For 10 silicon vacancies, the maximum shift of a host atom and defect formation energy were calculated with PET-OMAD-S using UPET 0.3.1, and the results are given below.

| crystal | crystal structure | defect | max. shift of a host atom (Å) | defect formation energy (eV) |
|---|---|---|---|---|
| SiSn | R3m | Si vacancy (site 2 of 5), cell of 29 atoms | 1.45 | 2.0 |
| Si3Ge3C | Cm | Si vacancy (site 6 of 6), cell of 27 atoms | 0.69 | 1.8 |
| Si3Ge5Sn2 | Imm2 | Si vacancy (site 1 of 2), cell of 29 atoms | 0.51 | 2.1 |
| Si3C | P3m1 | Si vacancy (site 8 of 9), cell of 35 atoms | 0.49 | 0.0 |
| Si5C3 | Pm | Si vacancy (site 2 of 5), cell of 31 atoms | 0.48 | 3.8 |
| Ni2Pd2Si3Ge | Pm | Si vacancy (site 3 of 3), cell of 31 atoms | 0.19 | 1.5 |
| W4Si7Ge | Amm2 | Si vacancy (site 5 of 5), cell of 23 atoms | 0.16 | 2.6 |
| PdPtSiGe | Pm | Si vacancy (next to 2 Pd and 4 Pt), cell of 31 atoms | 0.15 | 1.6 |
| Ti5V3Si8 | Cmmm | Si vacancy (next to 4 Si, 6 Ti and 2 V), cell of 31 atoms | 0.13 | 1.9 |
| HfReSi | P-62m | Si vacancy (9-fold site), cell of 26 atoms | 0.08 | 3.8 |

No clear relation between the defect formation energy and the maximum shift of a host atom is seen in this table.

Neutral defects are considered, with energies referenced to the pure elements for the atoms exchanged.